Computed band gaps of crystals that contain lead

For this part of the report, 12 crystals that contain lead were calculated with LDA in FLEUR MaX-R8.1, and their band gaps are given in the table. Before these calculations, all structures had been relaxed with r2SCAN+rVV10. No calculation was needed for the mean atomic mass, as it was obtained from the formula of each crystal.

| crystal | band gap (eV) | mean atomic mass (u) |
|---|---|---|
| PbTe (Cmcm) | 0.56 | 167.40 |
| SnPbTe2 (Amm2) | 0.17 | 145.28 |
| PbSe (Cmcm) | 0.70 | 143.09 |
| Pb4Se3S (P4/mmm) | 0.18 | 137.22 |
| Pb2SeS (P4mm) | 0.20 | 131.36 |
| SnPbSe2 (Amm2) | 0.37 | 120.96 |
| PbS (Cmcm) | 0.97 | 119.63 |
| PbS (rock salt) | 0.25 | 119.63 |
| CdPbS2 (Cm) | 0.00 | 95.93 |
| Ge2PbC (P3m1) | 0.00 | 91.12 |
| PbS2 (P6_3mc) | 0.00 | 90.44 |
| MgPbS2 (P3m1) | 1.02 | 73.91 |

- Across the table, the band gap did not follow the mean atomic mass in any clear way.
- SnPbTe2 (145.28 u) and PbSe (143.09 u) were nearly matched in mean atomic mass, but not in band gap, where SnPbTe2 had 0.17 eV and PbSe had 0.70 eV.
- Going down the group in the series PbS (Cmcm) 0.97 eV, PbSe 0.70 eV, PbTe 0.56 eV, the band gap fell each time.

As a rule, LDA gives band gaps that are smaller than those measured.